# Computed transverse speed of sound, longitudinal speed of sound and elastic constant C11 of crystals of two elements

Using SevenNet with SevenNet-l3i5, we calculated the transverse speed of sound, longitudinal speed of sound and elastic constant C11 of 16 crystals of two elements, and the results are collected in the table.

| crystal | structure | transverse speed of sound (km/s) | longitudinal speed of sound (km/s) | C11 (GPa) |
|---|---|---|---|---|
| ZrHf | R-3m | 1.546 | 3.692 | 133.69 |
| Pt3Sn | Cu3Au type | 1.562 | 3.803 | 248.21 |
| CdSe | wurtzite | 1.578 | 3.429 | 62.81 |
| TiAg3 | P6_3/mmc | 1.708 | 3.980 | 133.28 |
| ZrH2 | I4/mmm | 1.789 | 5.430 | 194.23 |
| Sc3Tl | Cu3Au type | 1.792 | 3.983 | 84.24 |
| AlSb | zinc blende | 2.000 | 4.081 | 61.77 |
| Co3Cu5 | P-6m2 | 2.124 | 5.084 | 227.67 |
| NiAg | R-3m | 2.156 | 4.505 | 222.71 |
| Fe7Ni | Fm-3m | 2.184 | 5.052 | 164.19 |
| ThN | rock salt | 2.323 | 4.823 | 284.57 |
| Ni3Pt | Cu3Au type | 2.458 | 4.981 | 279.47 |
| ZnO | P6_3mc | 2.688 | 5.858 | 190.90 |
| AlNi | CsCl type | 2.765 | 6.140 | 190.75 |
| TiRh7 | Fm-3m | 2.805 | 5.742 | 315.62 |
| BAs | zinc blende | 3.388 | 6.324 | 187.19 |

Values of transverse speed of sound range from 1.546 km/s for ZrHf up to 3.388 km/s for BAs. Crystals with a higher transverse speed of sound mostly have a higher longitudinal speed of sound as well, though not without exceptions. NiAg and ZrH2 run against this tendency: NiAg has the higher transverse speed of sound of the two (2.156 km/s against 1.789 km/s), yet its longitudinal speed of sound is lower (4.505 km/s against 5.430 km/s). ZrH2 and Sc3Tl have nearly the same transverse speed of sound (1.789 km/s and 1.792 km/s) but clearly different longitudinal speed of sound: 5.430 km/s against 3.983 km/s.